Volume per atom and formation energy across crystals of space group I4/mmm

The table lists the volume per atom and formation energy of 19 crystals of space group I4/mmm, calculated with PET-OMat-S in UPET 0.3.1.

| crystal | volume per atom (Å³) | formation energy (eV/atom) |
|---|---|---|
| Hf2Ti2VN5 | 10.461 | −1.61 |
| CaGe4S5 | 21.055 | −0.58 |
| CeGa2Ni2 | 17.031 | −0.49 |
| Al4Cu | 15.158 | −0.07 |
| NbAs2 | 17.105 | −0.37 |
| Zr2Cd | 22.497 | −0.12 |
| EuAl2Ga2 | 20.449 | −0.43 |
| AlNi2 | 11.550 | −0.44 |
| Mn4Pt5 | 15.098 | −0.31 |
| ZrTa2 | 19.930 | 0.09 |
| LaRu2P2 | 17.803 | −1.05 |
| TaPd3 | 15.575 | −0.48 |
| IrRu4 | 13.948 | 0.06 |
| Nb2W | 17.505 | −0.01 |
| HgPd3 | 16.616 | −0.13 |
| CeNi2Ge2 | 16.712 | −0.66 |
| Mg4CBr4 | 20.239 | −0.75 |
| ThPd2Ge2 | 19.166 | −0.81 |
| HfCo2Si2 | 13.357 | −0.75 |

Across these crystals, the formation energy does not follow the volume per atom in any clear way. The volume per atom ranges from 10.461 Å³ for Hf2Ti2VN5 to 22.497 Å³ for Zr2Cd.